# Comparison of Fermi velocity, density of states near the Fermi level and maximum atomic spin moment across crystals of three elements

This table collects the Fermi velocity, density of states near the Fermi level and maximum atomic spin moment of 8 crystals of three elements. The values come from r2SCAN calculations carried out in the unnamed code. All structures had been relaxed with PBEsol before these calculations.

| crystal | structure | mean Fermi velocity (×10⁵ m/s) | DOS within 0.2 eV of the Fermi level (states/eV per atom) | max. spin moment of an atom (μB) |
|---|---|---|---|---|
| InCo2Cu | Cm | 3.805 | 0.64 | 1.817 |
| MnGaCo2 | Heusler | 2.297 | 0.61 | 2.888 |
| TaCo2Cu | P3m1 | 3.609 | 0.71 | 1.989 |
| CoNiCu | I4mm | 3.940 | 0.68 | 1.960 |
| ScCoH2 | Pmmm | 3.766 | 0.43 | 0.707 |
| CoNiPd | P3m1 | 3.479 | 1.02 | 2.089 |
| MnNi2Sn | Heusler | 5.749 | 0.51 | 3.790 |
| Co2CuW | P3m1 | 3.122 | 0.86 | 1.987 |

Within this set, the Fermi velocity does not follow the maximum atomic spin moment in any recognizable way.